**Crystals of space group P6_3mc: lattice parameter a and density of states near the Fermi level**

For 11 crystals of space group P6_3mc, the lattice parameter a and density of states near the Fermi level were calculated with PBEsol in SIESTA and are given in the table.

```
crystal,a (Å),DOS within 0.2 eV of the Fermi level (states/eV per atom)
VSiC2,3.1027,0.474
MoSiC2,3.1031,0.353
WC,3.1175,0.418
TaSiC2,3.2019,0.354
VSbC2,3.3343,0.562
TaC,3.3996,0.354
TlAuGe,3.5270,0.443
TiC,3.5328,0.128
ZnTlGe,4.2385,0.429
MgTlGe,4.5136,0.448
LiTlGe,4.5319,0.187
```

Among the crystals listed, the density of states near the Fermi level is highest for VSbC2 at 0.562 states/eV per atom and lowest for TiC at 0.128 states/eV per atom. Sorting by the lattice parameter a does not bring the density of states near the Fermi level into any recognisable order. For MgTlGe and LiTlGe, the lattice parameter a is almost the same (4.5136 Å, 4.5319 Å), whereas the density of states near the Fermi level is clearly different (0.448 states/eV per atom, 0.187 states/eV per atom).